Young's modulus and bulk modulus computed for crystals that contain zirconium

For 9 crystals that contain zirconium, the Young's modulus and bulk modulus were calculated with MACE-MPA-0 in MACE 0.3.16 and are given in the table.

\begin{tabular}{lrr}
\hline
crystal & Young's modulus (GPa) & bulk modulus (GPa) \\
\hline
Zr3CN2 (C2/m) & 401.4 & 252.8 \\
Zr2HfS3 (R32) & 243.4 & 178.0 \\
Zr3Ta2Si3 (P6\_3/mcm) & 221.0 & 167.1 \\
ZrO2 (Pbca) & 162.9 & 161.0 \\
ZrTa2NbSi3Ge (Pm) & 169.6 & 144.1 \\
ZrHfAl6 (Cmcm) & 199.9 & 119.1 \\
ZrHfSi2S8 (I-4m2) & 75.5 & 72.2 \\
ZrTiSe3S (Amm2) & 60.3 & 59.5 \\
Mg7Zr (Fm-3m) & 52.3 & 42.1 \\
\hline
\end{tabular}

Among the crystals listed, the Young's modulus is highest for Zr3CN2 at 401.4 GPa and lowest for Mg7Zr at 52.3 GPa. Where the bulk modulus is higher, the Young's modulus is usually higher too. ZrO2 does not follow this tendency. Compared with ZrHfAl6, it has the higher bulk modulus (161.0 GPa against 119.1 GPa), but the lower Young's modulus (162.9 GPa against 199.9 GPa).